Crystals of space group Pm that contain chlorine: calculated band gap and lattice parameter c

The table below lists the band gap and lattice parameter c of 7 crystals of space group Pm that contain chlorine. All values were calculated with PBEsol in SIESTA 5.4.2.

```
crystal        band gap (eV)  c (Å)
BaCdC2S2N2Cl2          2.384   9.63
Cs4ZnHgCl8             3.195   9.84
CsRbGe2Cl6             3.530   7.65
Ca2Br3Cl               4.430   6.73
BaPbC2S2N2Cl2          2.657   8.47
BaSnC2S2N2Cl2          2.301   8.52
Li8H6BrClO6            4.585   6.31
```

Among these crystals, Li8H6BrClO6 had the smallest lattice parameter c (6.31 Å) and Cs4ZnHgCl8 the largest (9.84 Å). The band gap and the lattice parameter c tended to move in opposite directions: where the band gap was larger, the lattice parameter c was usually smaller. An exception to this tendency was Cs4ZnHgCl8: its band gap was larger than that of BaSnC2S2N2Cl2 (3.195 eV against 2.301 eV), yet its lattice parameter c was larger (9.84 Å against 8.52 Å). The 3 crystals that contain sulfur had a mean lattice parameter c of 8.87 Å, against 7.63 Å for the others.